Table of densities for crystals that contain arsenic

For 14 crystals that contain arsenic, the densities were calculated with PET-OMat-S, using UPET. The table collects the results. The mean atomic mass is not a calculated result. It follows directly from the formula.

| crystal | density (g/cm³) | mean atomic mass (u) |
|---|---|---|
| Hf2Ni8As3P (Amm2) | 9.871 | 77.3 |
| SrPd2As2 (Fmmm) | 7.331 | 90.1 |
| LaNiAsO (P4/nmm) | 6.830 | 72.1 |
| In8Sb3As5 (Pm) | 5.344 | 103.7 |
| AlIn6Sb2As5 (Cm) | 5.188 | 95.3 |
| GaBAs2 (P3m1) | 5.141 | 57.6 |
| AlIn5As4P2 (Pmm2) | 4.862 | 80.2 |
| In3AsP2 (P3m1) | 4.847 | 80.2 |
| Na2MnCoAs2 (P-4m2) | 4.685 | 51.6 |
| Ga5As3P2 (Cm) | 4.673 | 63.5 |
| Al2GaAs2N (P3m1) | 4.118 | 47.9 |
| Al4Ga4As5P3 (Pm) | 3.930 | 53.4 |
| Al2GaAs2P (Imm2) | 3.720 | 50.8 |
| Al3As2P (P3m1) | 3.202 | 43.6 |

The density ranges from 3.202 g/cm³ for Al3As2P to 9.871 g/cm³ for Hf2Ni8As3P. Crystals with a higher density mostly have a higher mean atomic mass as well.

Hf2Ni8As3P and AlIn6Sb2As5 go against the tendency. With 9.871 g/cm³ against 5.188 g/cm³, the density of Hf2Ni8As3P is higher, while its mean atomic mass, 77.3 u, is lower than that of AlIn6Sb2As5, 95.3 u. For AlIn6Sb2As5 the mean atomic mass is larger than for Hf2Ni8As3P, but the volume per atom is larger still, 30.500 Å³ against 13.004 Å³. Density being mean atomic mass over volume per atom, AlIn6Sb2As5 ends up the less dense crystal. LaNiAsO and AlIn5As4P2 also break the trend. The density of LaNiAsO is higher (6.830 g/cm³ vs. 4.862 g/cm³), but its mean atomic mass is lower (72.1 u vs. 80.2 u). Although AlIn5As4P2 has the heavier atoms, it is the less dense of the two. Its atoms take up more room, 27.399 Å³ against 17.536 Å³ for LaNiAsO, and that is the reason. For AlIn6Sb2As5 and GaBAs2, the densities almost match at 5.188 g/cm³ and 5.141 g/cm³, yet the mean atomic masses are clearly apart, 95.3 u against 57.6 u.